Calculated formation energy and band gap of crystals that contain sodium

For 14 crystals that contain sodium, the formation energy and band gap were calculated with PBEsol using VASP 6.6.1 and are given below.

| crystal | structure | formation energy (eV/atom) | band gap (eV) |
|---|---|---|---|
| NaLaSn2O6 | I-42m | −2.1976 | 1.98 |
| NaSbTeSe | P3m1 | −0.3243 | 0.33 |
| Na6SiTe | Pmmm | −0.1731 | 0.00 |
| Na9SbP2 | Immm | −0.3163 | 0.55 |
| Na4Co4As3P | Pmm2 | −0.3851 | 0.00 |
| NaAgB2S4 | I422 | −0.4392 | 1.45 |
| Na2NdBiSb | P4/nmm | −0.3960 | 0.00 |
| NaNbO3 | R3m | −2.5929 | 2.24 |
| NaAg2BN2 | I4/mmm | 0.1304 | 0.00 |
| NaSn2 | Fmmm | −0.1280 | 0.00 |
| Na2BiSbTe4 | C2/m | −0.4793 | 0.75 |
| Na2Fe3P2Cl2 | C2/c | −0.3524 | 0.00 |
| NaLi3Cr2O8 | C2/m | −2.0411 | 2.50 |
| NaClO4 | P4_2/nmc | −0.6290 | 5.08 |

At the extremes of formation energy lie NaAg2BN2, with 0.1304 eV/atom, and NaNbO3, with −2.5929 eV/atom. Crystals with a larger band gap tend to have a lower formation energy. The trend does not hold for Na9SbP2 and Na2NdBiSb. Although the band gap of Na9SbP2 is larger (0.55 eV versus 0.00 eV), its formation energy, −0.3163 eV/atom, is higher than that of Na2NdBiSb, −0.3960 eV/atom. Likewise, NaSbTeSe combines a larger band gap than Na4Co4As3P (0.33 eV vs. 0.00 eV) with a higher formation energy (−0.3243 eV/atom vs. −0.3851 eV/atom).